We begin with a table of 7 crystals that contain magnesium. It shows the elastic constant C11, shear modulus, bulk modulus and longitudinal speed of sound of each crystal, calculated in the unnamed code with PBEsol+SOC.

\begin{tabular}{lrrrrr}
\hline
crystal & structure & C11 (GPa) & shear modulus (GPa) & bulk modulus (GPa) & longitudinal speed of sound (km/s) \\
\hline
CsMgBi & P4/nmm & 39.13 & 10.23 & 16 & 2.339 \\
KMgBi & P4/nmm & 46.67 & 12.69 & 20 & 2.863 \\
LiMgBi & half-Heusler & 46.47 & 15.72 & 34 & 3.068 \\
Mg3Bi2 & P-3m1 & 55.29 & 13.56 & 37 & 3.073 \\
MgCuBi & half-Heusler & 95.26 & 29.48 & 62 & 3.617 \\
Mg3Sb2 & P-3m1 & 73.19 & 18.12 & 45 & 4.111 \\
Mg3As2 & P-3m1 & 100.89 & 25.94 & 56 & 5.078 \\
\hline
\end{tabular}

When we compare elastic constant C11 and longitudinal speed of sound, we find that the two tend to rise together: a higher elastic constant C11 mostly goes with a higher longitudinal speed of sound. The tendency does not hold for every pair. Compare KMgBi and LiMgBi: KMgBi has the higher elastic constant C11 (46.67 GPa against 46.47 GPa), while its longitudinal speed of sound is lower (2.863 km/s against 3.068 km/s).